Using the unnamed code with HSE06, the formation energy, density of states near the Fermi level, density and mean nearest-neighbour distance were calculated for 14 crystals of three elements. The table below shows what came out.

| crystal | structure | formation energy (eV/atom) | DOS within 0.2 eV of the Fermi level (states/eV per atom) | density (g/cm³) | mean nearest-neighbour distance (Å) |
|---|---|---|---|---|---|
| BaGa3Pt | I4mm | -0.70 | 0.40 | 8.164 | 2.7286 |
| CuAuO2 | R-3m | 0.22 | 0.32 | 8.613 | 1.9076 |
| Pt4GeS5 | R-3m | -0.01 | 0.40 | 10.528 | 2.5013 |
| Cu2AuSn | Amm2 | -0.04 | 0.22 | 11.361 | 2.7129 |
| ZrMoSi | Fmmm | -0.54 | 0.52 | 7.378 | 2.6095 |
| TaAl2W5 | P-4m2 | -0.12 | 0.24 | 15.408 | 2.5672 |
| Nb2AlC | R-3m | -0.56 | 0.44 | 6.367 | 2.3498 |
| SrCu2O3 | Cmmm | -1.25 | 0.22 | 5.464 | 2.0120 |
| CuRuMo2 | Cmmm | 0.21 | 0.48 | 10.632 | 2.6683 |
| Pd3Rh5Mo | Imm2 | -0.10 | 0.65 | 12.248 | 2.6484 |
| Y3CuN | Pm-3m | -0.69 | 1.20 | 5.343 | 2.5704 |
| GaMoO4 | Cmmm | -1.84 | 0.08 | 6.152 | 1.9265 |
| Ti3Zn2W | P4/mmm | -0.13 | 0.56 | 8.046 | 2.7203 |
| NiPtGe2 | Pmc2_1 | -0.47 | 0.19 | 11.268 | 2.3925 |

- Among these crystals, the formation energy is highest for CuAuO2, where it reaches 0.22 eV/atom. It is lowest for GaMoO4, at -1.84 eV/atom.
- The formation energy and the density tend to go together here. In most cases, a crystal whose formation energy is higher also has a density that is higher, although there can be exceptions.
- One exception is given by CuAuO2 and TaAl2W5, with values of formation energy of 0.22 eV/atom and -0.12 eV/atom and values of density of 8.613 g/cm³ and 15.408 g/cm³. Here the crystal with the higher formation energy, CuAuO2, has the lower density.
- Likewise, CuRuMo2 and Pd3Rh5Mo do not fit the tendency. The formation energy of CuRuMo2 (0.21 eV/atom) is higher than that of Pd3Rh5Mo (-0.10 eV/atom), while the density of CuRuMo2 (10.632 g/cm³) is lower than the density of Pd3Rh5Mo (12.248 g/cm³).
- If we pick out the 3 crystals that contain oxygen, their mean formation energy comes to -0.96 eV/atom. The others have a mean formation energy of -0.29 eV/atom.